**Crystals that contain indium, band gap, density, mean nearest-neighbour distance and formation energy**

We calculated band gap, density, mean nearest-neighbour distance and formation energy for 18 crystals that contain indium with r2SCAN, running the unnamed code. The values follow.

| crystal | band gap (eV) | density (g/cm³) | mean nearest-neighbour distance (Å) | formation energy (eV/atom) |
|---|---|---|---|---|
| InSnBi (I4mm) | 0.00 | 8.57 | 3.3081 | 0.16 |
| InAg (P3m1) | 0.00 | 8.77 | 2.9326 | 0.05 |
| GaInSb2 (R-3m) | 0.00 | 6.86 | 2.9191 | 0.02 |
| In5Fe6Pb (Immm) | 0.00 | 8.22 | 2.6830 | 0.10 |
| In4Ni3Cu2Ag2Pd5 (Cm) | 0.00 | 10.34 | 2.6736 | −0.21 |
| In4SbAs3 (Cm) | 0.00 | 5.55 | 2.6696 | −0.33 |
| In3Ni2Cu (Cmmm) | 0.00 | 8.36 | 2.6154 | −0.18 |
| InCu2Sn (P-6m2) | 0.00 | 8.12 | 2.5988 | 0.00 |
| In2HgS4 (spinel) | 0.94 | 5.66 | 2.5803 | −0.67 |
| In3Co (P6_3/mmc) | 0.00 | 7.10 | 2.5770 | 0.31 |
| GaInAg2TeSe3 (P1) | 0.62 | 5.70 | 2.5334 | −0.49 |
| Al3In3Sb2AsP3 (Amm2) | 0.21 | 4.45 | 2.5087 | −0.40 |
| Ba3In2S3O3 (Imm2) | 1.03 | 5.04 | 2.4183 | −1.92 |
| Al3In2AsP4 (R3m) | 1.70 | 3.68 | 2.4078 | −0.56 |
| Al5Ga2InAs2P6 (P1) | 1.82 | 3.47 | 2.3890 | −0.60 |
| Lu2Sc2Ga2InN7 (Imm2) | 1.43 | 8.08 | 2.1999 | −1.19 |
| Zn2AlInO5 (P6_3/mmc) | 2.15 | 5.73 | 1.9474 | −2.14 |
| Al2Ga5InN8 (P-42m) | 2.27 | 5.63 | 1.9318 | −0.79 |

Broadly, band gap falls as mean nearest-neighbour distance rises. An exception is In2HgS4. Its mean nearest-neighbour distance, 2.5803 Å, is larger than that of Al3In3Sb2AsP3, 2.5087 Å, but its band gap, 0.94 eV, is larger than the 0.21 eV of Al3In3Sb2AsP3. At the ends of the mean nearest-neighbour distance range stand Al2Ga5InN8, with 1.9318 Å, and InSnBi, with 3.3081 Å. The mean nearest-neighbour distance hardly separates In2HgS4 (2.5803 Å) from In3Co (2.5770 Å). Their band gaps, 0.94 eV and 0.00 eV, are clearly apart.